**Calculated mean nearest-neighbour distance and elastic constant C33 of crystals of space group P3m1**

The following table gives mean nearest-neighbour distance and elastic constant C33 for 13 crystals of space group P3m1. Each value is a calculated one. The method is PET-OMat-S, and the program is UPET 0.3.1.

| crystal | mean nearest-neighbour distance (Å) | C33 (GPa) |
|---|---|---|
| V2GeSn | 2.58 | 240.46 |
| MgCd2Se2S | 2.77 | 107.11 |
| TaSi2SnC2 | 2.07 | 408.28 |
| Pb4TeSeS2 | 2.89 | 40.01 |
| MnNiTeSe | 2.62 | 113.01 |
| Al2GaSb3 | 2.69 | 97.44 |
| Al5GaSb3As3 | 2.55 | 113.07 |
| FeCoPt | 2.53 | 318.44 |
| Al2InSbAs2 | 2.54 | 107.73 |
| MoSiN2 | 1.82 | 411.26 |
| Co2Pt2SiGe | 2.38 | 158.23 |
| Mg2SbCl | 2.63 | 58.52 |
| NbSi5C6 | 1.92 | 452.73 |

There is an inverse trend between the mean nearest-neighbour distance and the elastic constant C33. Crystals with a larger mean nearest-neighbour distance mostly show a lower elastic constant C33. V2GeSn and Al2InSbAs2 go against this trend. V2GeSn has the larger mean nearest-neighbour distance of the two, 2.58 Å against 2.54 Å. Yet its elastic constant C33 is higher: 240.46 GPa against 107.73 GPa. This is not the only exception. For MgCd2Se2S and Mg2SbCl, the mean nearest-neighbour distance is 2.77 Å and 2.63 Å, so MgCd2Se2S has the larger mean nearest-neighbour distance. The elastic constant C33 is 107.11 GPa for MgCd2Se2S and 58.52 GPa for Mg2SbCl, so the elastic constant C33 of MgCd2Se2S is higher.